### Crystals with the half-Heusler structure: density and lattice parameter a

Below are 9 crystals with the half-Heusler structure. For each one, the table shows the density and lattice parameter a that come out of our MACE-MPA-0 calculations in MACE 0.3.16.

```
crystal  density (g/cm³)  a (Å)
AlCoNi             5.765  5.502
TiCoSb             7.450  5.885
PtSiGe             9.571  5.899
ZrRuSi             6.622  6.046
PdGeAs             7.442  6.097
AlGaAu             8.540  6.113
HfIrAs            12.862  6.128
HfWSi             11.104  6.158
DyNiSb             8.844  6.363
```

- HfIrAs has the highest density in the table, 12.862 g/cm³, and AlCoNi has the lowest, 5.765 g/cm³.
- Lattice parameter a and density tend to move together here: a larger lattice parameter a usually comes with a higher density.
- One exception shows up with ZrRuSi and TiCoSb: ZrRuSi has the larger lattice parameter a (6.046 Å against 5.885 Å), and still its density is lower, 6.622 g/cm³ against 7.450 g/cm³.